### Crystals of space group P2_1 that contain germanium: formation energy, lattice parameter b, density and mean nearest-neighbour distance

The table below gives the calculated formation energy, lattice parameter b, density and mean nearest-neighbour distance of 12 crystals of space group P2_1 that contain germanium, obtained with PBE in the unnamed code.

```
crystal	formation energy (eV/atom)	b (Å)	density (g/cm³)	mean nearest-neighbour distance (Å)
Pt2SiGe	-0.42	4.653	12.06	2.46
CoPtSiGe	-0.29	4.466	10.41	2.37
CoRuSiGe	-0.37	4.742	8.31	2.36
Pd2SiGe	-0.37	4.722	8.25	2.50
MnFeGe2	-0.10	4.713	8.13	2.39
CoPdSiGe	-0.28	4.582	7.96	2.37
CoNiSiGe	-0.32	4.554	7.59	2.37
Ni2SiGe	-0.26	4.540	7.28	2.37
Mn2SiGe	-0.27	4.608	7.14	2.33
Zn2SiGeN4	-0.38	6.353	5.09	1.84
GeSnO4	-1.45	4.944	4.12	1.84
SiGeN2O	-1.05	5.029	3.64	1.71
```

At the top end, Zn2SiGeN4 reaches a lattice parameter b of 6.353 Å, and at the bottom end CoPtSiGe has 4.466 Å. Crystals with a higher formation energy tend to have a smaller lattice parameter b. Compare MnFeGe2 and CoPtSiGe: -0.10 eV/atom against -0.29 eV/atom for the formation energy, but 4.713 Å against 4.466 Å for the lattice parameter b, so the lattice parameter b of MnFeGe2 is larger despite its higher formation energy. Down the group the lattice parameter b goes up and down: Ni2SiGe 4.540 Å, Pd2SiGe 4.722 Å, Pt2SiGe 4.653 Å.

The densities here may be slightly low, since PBE usually gives volumes slightly larger than measured.